### Minimum direct gaps of crystals of space group Pmc2_1

Calculations with HSEsol, run in VASP, provide the minimum direct gaps of the 6 crystals of space group Pmc2_1 listed below. All calculations start from geometries that had been relaxed with PBE. The mean atomic mass is not a result of the calculations but follows directly from the chemical formula.

```
crystal	mean atomic mass (u)	minimum direct gap (eV)
ZrSiO4	31	6.440
GaAlN2	31	4.124
Cu2IF	68	2.435
YGaN2	47	2.314
Cu2ICl	72	2.271
Cu2IBr	83	2.219
```

As a rule, those crystals whose minimum direct gap is larger have a mean atomic mass that is lower. Not every pair follows the trend. Cu2IF, whose minimum direct gap is larger than that of YGaN2 (2.435 eV versus 2.314 eV), has a mean atomic mass of 68 u, which is higher than the 47 u found for YGaN2. YGaN2 and Cu2ICl have nearly the same minimum direct gap, 2.314 eV and 2.271 eV, yet their mean atomic masses differ clearly, at 47 u and 72 u.